For 14 gold-doped crystals that contain silver the table gives distance to the site's neighbours and substitution energy. The numbers were calculated with r2SCAN, run in the unnamed code.

| crystal | crystal structure | defect | mean distance to neighbours (Å) | substitution energy (eV) |
|---|---|---|---|---|
| ZnCuAgSnTe4 | I-4 | Au-doped, cell of 40 atoms | 2.7298 | 0.99 |
| Al4Ag3 | I4/mmm | Au-doped, cell of 35 atoms | 2.9168 | -0.23 |
| Ca3Ag3SbAs2 | P-62m | Au-doped, cell of 54 atoms | 3.1762 | -0.13 |
| In2Ag | I4/mcm | Au-doped, cell of 24 atoms | 2.9304 | -0.50 |
| InAg3 | Cu3Au type | Au-doped, cell of 32 atoms | 2.9631 | -0.29 |
| Ag2SiTe3 | Cmc2_1 | Au-doped, cell of 36 atoms | 2.7500 | 0.31 |
| CuAgHgSiSe4 | I-4 | Au-doped, cell of 32 atoms | 2.6219 | 0.80 |
| AlAgO2 | P6_3/mmc | Au-doped, cell of 32 atoms | 2.0696 | 0.18 |
| AgPt3 | Cu3Au type | Au-doped, cell of 32 atoms | 2.8286 | 0.19 |
| YMgAg | P-62m | Au-doped, cell of 27 atoms | 3.0171 | -1.41 |
| Ag | fcc | Au-doped, cell of 27 atoms | 2.9093 | -0.24 |
| AgPd2Sn | P4/mmm | Au-doped, cell of 32 atoms | 2.8684 | 0.64 |
| ZrAg | P4/nmm | Au-doped, cell of 32 atoms | 3.1282 | -1.00 |
| CdCuAgSiS4 | I-4 | Au-doped, cell of 32 atoms | 2.5076 | 1.94 |

- As the distance to the site's neighbours goes up, the substitution energy mostly goes down.
- Au-doped Ca3Ag3SbAs2 breaks this: its distance to the site's neighbours is larger than that of Au-doped In2Ag, 3.1762 Å against 2.9304 Å, yet its substitution energy is higher, -0.13 eV against -0.50 eV.
- Au-doped ZnCuAgSnTe4 and Au-doped AlAgO2 break the trend too: Au-doped ZnCuAgSnTe4 has the larger distance to the site's neighbours, 2.7298 Å against 2.0696 Å, yet its substitution energy is higher, 0.99 eV against 0.18 eV.
- The largest distance to the site's neighbours belongs to Au-doped Ca3Ag3SbAs2, at 3.1762 Å, and the smallest distance to the site's neighbours to Au-doped AlAgO2, at 2.0696 Å.
- Averaged over the 3 crystals that contain copper, the distance to the site's neighbours is 2.6198 Å, against 2.8689 Å for the rest.